Calculated values of work function and surface energy for 15 films with (010) faces are collected in the table. All calculations used PBE and were run in VASP 6.6.1.

```
crystal	crystal structure	film	work function (eV)	surface energy (J/m²)
InSn(010)	C2/m	5.7 Å	4.05	0.29
YGe(010)	Cmcm	21.5 Å	2.60	0.95
TiPtGe2(010)	Pmc2_1	19.4 Å	4.81	1.25
TiTaSi2(010)	Cmmm	11.4 Å	3.87	1.29
BeAl2Ni3(010)	Cmmm	12.0 Å	4.63	1.44
ZrNbZn2(010)	Amm2	9.5 Å	3.54	1.53
ZrHf4C2N3(010)	Imm2	6.9 Å	2.62	1.55
ZrSi(010)	Pnma	3.8 Å	3.87	1.87
HfTiSi4(010)	Amm2	3.6 Å	4.51	1.95
NaCuO2(010)	C2/m	5.5 Å	5.50	2.08
ZrTiNb2N4(010)	C2/m	6.3 Å	3.31	2.47
TiVWN3(010)	Amm2	5.7 Å	4.13	2.73
NbW2(010)	Fmmm	11.4 Å	4.64	2.92
InAlN2(010)	Pmn2_1	11.8 Å	4.99	3.12
ZrTa3C4(010)	P2_1/m	8.0 Å	3.72	3.24
```

No crystal in the table exceeds NaCuO2(010) in work function, at 5.50 eV, and none falls below YGe(010), at 2.60 eV. No consistent trend links the work function to the surface energy here. The 5 crystals that contain zirconium have a mean work function of 3.41 eV, the others one of 4.37 eV.